### Data set of crystals of space group R3 that contain oxygen with band gap, mean nearest-neighbour distance and lattice parameter c

This table lists 15 crystals of space group R3 that contain oxygen with their band gap, mean nearest-neighbour distance and lattice parameter c. All values were calculated with PW91 in SIESTA 5.4.2.

| crystal | band gap (eV) | mean nearest-neighbour distance (Å) | c (Å) |
|---|---|---|---|
| Sc2AlInO6 | 3.26 | 1.999 | 14.124 |
| V3AlO6 | 0.00 | 1.749 | 19.748 |
| Sc3AlO6 | 4.34 | 1.990 | 13.930 |
| TaNbAg2O6 | 1.86 | 2.048 | 13.907 |
| AlGa3O6 | 2.89 | 1.930 | 13.498 |
| ScAlGa2O6 | 3.33 | 1.947 | 13.760 |
| Na2TaNbO6 | 2.47 | 2.036 | 13.782 |
| ScAlBi2O6 | 2.73 | 2.054 | 13.975 |
| LaAlBi2O6 | 2.72 | 2.112 | 14.820 |
| ScAlIn2O6 | 2.27 | 2.009 | 14.116 |
| V3GaO6 | 0.00 | 1.761 | 20.329 |
| NaLiTaNbO6 | 4.08 | 1.990 | 15.075 |
| Sc2AlGaO6 | 4.44 | 1.955 | 13.667 |
| Li2TiWO6 | 3.55 | 1.908 | 14.335 |
| TiAlBi2O6 | 0.00 | 2.040 | 13.399 |

The 6 crystals that contain scandium have a mean band gap of 3.40 eV. For the others, the mean is 1.95 eV. In this table, band gap and lattice parameter c show no clear relation.